# Crystals of three elements: density and volume per atom

Calculations with SevenNet 0.13.0 at the SevenNet-0 level have now been completed for 14 crystals of three elements, and the table gives their density and volume per atom. Mean atomic masses were taken from the formulas, not from the calculations.

| crystal | density (g/cm³) | volume per atom (Å³) | mean atomic mass (u) |
|---|---|---|---|
| Mn3CdTe4 (P-3m1) | 6.60 | 24.76 | 98 |
| BaRu2As2 (I4/mmm) | 7.44 | 21.83 | 98 |
| CaNb2Se6 (P4_2/mnm) | 4.74 | 27.21 | 78 |
| Al2CuIr (P3m1) | 8.92 | 14.41 | 77 |
| CuBiO2 (P2_1/m) | 7.50 | 16.86 | 76 |
| TaCo6Ge6 (P6/mmm) | 9.49 | 13.06 | 75 |
| Co7Cu2Ag3 (P3m1) | 9.23 | 12.94 | 72 |
| Hg2SnF6 (P-31m) | 6.64 | 17.62 | 70 |
| Fe2Co3Ni3 (R-3m) | 8.87 | 10.88 | 58 |
| TaCo2N3 (C2/m) | 10.72 | 8.80 | 57 |
| TiCrC (P3m1) | 5.38 | 11.51 | 37 |
| GaAlN2 (Cm) | 4.64 | 11.16 | 31 |
| Mg2AsO5 (Pnnm) | 3.08 | 13.71 | 25 |
| Si3GeO8 (P2/m) | 4.67 | 8.44 | 24 |

Looking across the table, volume per atom and mean atomic mass tend to rise together, although the trend is not strict. The trend does not hold for Mg2AsO5 and Fe2Co3Ni3. Although Mg2AsO5 has the larger volume per atom (13.71 Å³ against 10.88 Å³), its mean atomic mass is lower: 25 u against 58 u. Among these crystals, CaNb2Se6 has the largest volume per atom (27.21 Å³) and Si3GeO8 the smallest (8.44 Å³). Of the crystals listed, 4 contain cobalt. Their mean volume per atom is 11.42 Å³, while the remaining ones average 16.75 Å³.